### A look at surface energy and mean nearest-neighbour distance in films with (001) faces

The following table brings together 16 films with (001) faces, with surface energy and mean nearest-neighbour distance for each, as calculated with MACE-MPA-0 in the program MACE.

```
crystal        crystal structure    film  surface energy (J/m²)  mean nearest-neighbour distance (Å)
Hg(001)                      bcc   7.6 Å                   0.09                                 3.47
BaTeO3(001)               P2_1/m  20.3 Å                   0.20                                 2.07
LaSb(001)              rock salt  16.4 Å                   0.47                                 3.23
Al4Cu(001)                  C2/m  11.9 Å                   0.74                                 2.61
CaSi(001)                   Cmcm   5.8 Å                   0.83                                 2.74
CuP2(001)                 P2_1/c  10.3 Å                   0.88                                 2.20
YSc4N5(001)                 I4/m   4.6 Å                   1.00                                 2.13
Al3Fe2(001)               I4/mmm  21.4 Å                   1.14                                 2.43
Y2ZrCdO6(001)             P2_1/c   8.6 Å                   1.15                                 2.12
HfO2(001)                 P2_1/c  13.2 Å                   1.24                                 2.02
NiPdSi2(001)              P2_1/m  17.5 Å                   1.56                                 2.33
WSi2(001)                 I4/mmm  15.6 Å                   2.23                                 2.57
Fe(001)                      fcc   5.1 Å                   2.26                                 2.44
ZrAg(001)                 P4/nmm  13.1 Å                   2.27                                 2.91
Hf2Cd(001)                I4/mmm  13.7 Å                   2.52                                 3.07
SiO2(001)                 rutile   6.7 Å                   2.70                                 1.72
```

Knowing the surface energy of a crystal here says little about its mean nearest-neighbour distance, as the two do not follow each other in any clear way.